Band gaps of selected crystals of space group P4/mmm that contain lanthanum

Calculation setup: PBEsol, code FLEUR. The table gives band gaps for 9 crystals of space group P4/mmm that contain lanthanum. Unlike the other columns, mean atomic mass follows from the formula and was not calculated.

| crystal | mean atomic mass (u) | band gap (eV) |
|---|---|---|
| NaLaZr2O6 | 44.03 | 3.11 |
| La2ScAlO6 | 44.58 | 2.85 |
| LaYGa2O6 | 46.33 | 3.01 |
| KLaSn2O6 | 51.14 | 1.46 |
| LaVN2 | 54.47 | 0.00 |
| NaLaHf2O6 | 61.49 | 3.57 |
| La2PSe | 96.94 | 0.00 |
| SrLa | 113.27 | 0.00 |
| LaSnPb2 | 168.00 | 0.00 |

Splitting the table, the 5 crystals that contain oxygen average 2.80 eV in band gap, against 0.00 eV for all others. Band gap and mean atomic mass run against each other here: a larger band gap mostly comes with a lower mean atomic mass. NaLaHf2O6 and La2ScAlO6 do not fit the tendency. The band gap of NaLaHf2O6 is larger (3.57 eV against 2.85 eV), while its mean atomic mass is higher (61.49 u against 44.58 u).

With PBEsol, band gaps are usually smaller than the measured values.